The maximum shift of a host atom, outward shift of the neighbours, gap between filled and empty levels and defect formation energy of 15 point defects in crystals that contain oxygen, calculated at the r2SCAN level with the unnamed plane-wave code, are listed in the table.

| crystal | crystal structure | defect | max. shift of a host atom (Å) | mean outward shift of neighbours (Å) | gap between filled and empty levels (eV) | defect formation energy (eV) |
|---|---|---|---|---|---|---|
| ScInO3 | P6_3/mmc | Sc-on-In antisite, cell of 30 atoms | 0.0 | 0.0 | 3.1 | -4.637 |
| SiGeSn2O8 | Cmm2 | Si-on-Sn antisite (site 2 of 2), cell of 24 atoms | 0.2 | -0.2 | 2.2 | -1.799 |
| NaLiNb2O6 | R3 | Na-on-Li antisite, cell of 40 atoms | 0.1 | 0.1 | 3.7 | 0.300 |
| HfO2 | P2_1/c | O vacancy (3-fold site), cell of 23 atoms | 0.1 | 0.0 | 1.3 | 1.162 |
| Ba2AlSbO6 | P4/mmm | O vacancy (next to 1 Al and 1 Sb), cell of 29 atoms | 0.3 | 0.1 | 2.0 | 3.148 |
| LaBi2IO4 | P4/mmm | I-on-Bi antisite, cell of 32 atoms | 0.1 | 0.1 | 2.1 | 3.398 |
| Y2CN2O2 | P6_3/mmc | C vacancy, cell of 41 atoms | 0.6 | -0.6 | 1.5 | 3.710 |
| SnSiO4 | Cmmm | O vacancy (3-fold site), −1% biaxial strain in the (001) plane, cell of 23 atoms | 0.2 | 0.1 | 3.0 | 4.278 |
| Ba2TiPbO6 | P4mm | Pb-on-Ba antisite, cell of 40 atoms | 0.1 | 0.0 | 1.6 | 4.415 |
| Hf3Ti3N4O6 | Amm2 | O vacancy (next to 4 Ti), cell of 47 atoms | 0.1 | 0.1 | 0.5 | 5.335 |
| Ba3Nb2ZnO9 | P-3m1 | O vacancy (next to 1 Nb and 1 Zn), cell of 29 atoms | 0.6 | -0.3 | 1.1 | 5.864 |
| LaYNb2O8 | C2 | O vacancy (site 1 of 4), cell of 23 atoms | 0.2 | 0.0 | 1.2 | 6.086 |
| TiO2 | C222_1 | O vacancy (site 1 of 3), cell of 35 atoms | 0.2 | -0.2 | 1.0 | 6.236 |
| Ca2PtO4 | Pbam | Pt-on-Ca antisite, cell of 28 atoms | 0.3 | 0.0 | 1.0 | 6.686 |
| LuScTa2O8 | C2 | Ta vacancy (site 1 of 2), cell of 23 atoms | 0.3 | 0.2 | 0.1 | 17.520 |

The upper end of the defect formation energy range is occupied by the Ta vacancy in LuScTa2O8 (17.520 eV) and the lower end by the Sc-on-In antisite in ScInO3 (-4.637 eV). A higher defect formation energy is generally accompanied by a smaller gap between filled and empty levels, although the trend is not strict. One counterexample is found in the O vacancy in SnSiO4, whose defect formation energy is higher than that of the O vacancy in HfO2 (4.278 eV against 1.162 eV) while its gap between filled and empty levels is larger (3.0 eV against 1.3 eV). A similar exception is presented by the O vacancy in LaYNb2O8 and the O vacancy in Hf3Ti3N4O6. For the O vacancy in LaYNb2O8, a higher defect formation energy was calculated (6.086 eV, compared with 5.335 eV for the O vacancy in Hf3Ti3N4O6), but the gap between filled and empty levels obtained for the O vacancy in LaYNb2O8 (1.2 eV) is larger than that of the O vacancy in Hf3Ti3N4O6, which amounts to 0.5 eV.